## Calculated formation energy and minimum direct gap of crystals of three elements

The following table contains the formation energy and minimum direct gap of 10 crystals of three elements. All values are calculated, using r2SCAN in GPAW 26.7.0.

| crystal | formation energy (eV/atom) | minimum direct gap (eV) |
|---|---|---|
| Si7SnC8 (Pm) | -0.132 | 2.0 |
| NaBH4 (Cmcm) | -0.363 | 7.2 |
| B4AsN3 (Cm) | -0.373 | 0.4 |
| KZnP (P6_3/mmc) | -0.601 | 1.4 |
| InAlN2 (I-42d) | -0.818 | 1.8 |
| KInS2 (R-3m) | -1.155 | 2.7 |
| CsPbBr3 (cubic perovskite) | -1.596 | 2.0 |
| Cs2GeCl6 (Fm-3m) | -1.664 | 2.6 |
| Ba3GeSe4 (P4/mmm) | -1.679 | 1.4 |
| Ca3ZnO4 (Imm2) | -2.643 | 2.7 |

Si7SnC8 shows the highest formation energy, -0.132 eV/atom, whereas Ca3ZnO4 shows the lowest, -2.643 eV/atom. For these crystals, knowing the minimum direct gap gives little indication of the formation energy.